# Calculated elastic constant C11, Debye temperature, elastic constant C33 and bulk modulus for crystals that contain osmium

Below are 11 crystals that contain osmium with their elastic constant C11, Debye temperature, elastic constant C33 and bulk modulus, all computed at the MACE-MPA-0 level using MACE.

| crystal | C11 (GPa) | elastic Debye temperature (K) | C33 (GPa) | bulk modulus (GPa) |
|---|---|---|---|---|
| Sr2TiOsS6 (I4/m) | 120.2 | 289 | 102.0 | 77.72 |
| Li2PtOsO6 (R-3) | 233.3 | 450 | 194.3 | 137.75 |
| HoOs2Ge2 (I4/mmm) | 217.6 | 270 | 226.1 | 150.75 |
| Zr2CuOs (P4/mmm) | 222.7 | 291 | 206.8 | 155.06 |
| Sr2ZrOsO6 (P4/mmm) | 253.1 | 440 | 316.4 | 159.07 |
| Ba2TaOsO6 (P4/mmm) | 248.6 | 382 | 256.6 | 167.71 |
| Os4GeSn3 (R3) | 288.1 | 295 | 301.3 | 175.67 |
| MgOsO3 (R-3c) | 346.1 | 374 | 146.5 | 178.60 |
| Zr2Co3Os (R-3m) | 267.8 | 331 | 277.2 | 189.14 |
| LiCuOs2O6 (R32) | 333.8 | 422 | 186.6 | 193.32 |
| Al2Os6C (P4/mmm) | 399.0 | 291 | 315.6 | 283.91 |

Broadly, a higher bulk modulus goes with a higher elastic constant C11 in this set. Compare HoOs2Ge2 and Li2PtOsO6: HoOs2Ge2 has the higher bulk modulus, 150.75 GPa against 137.75 GPa, yet its elastic constant C11 of 217.6 GPa is lower than the 233.3 GPa found for Li2PtOsO6. Of all entries, Al2Os6C has the highest bulk modulus, at 283.91 GPa, and Sr2TiOsS6 the lowest, at 77.72 GPa.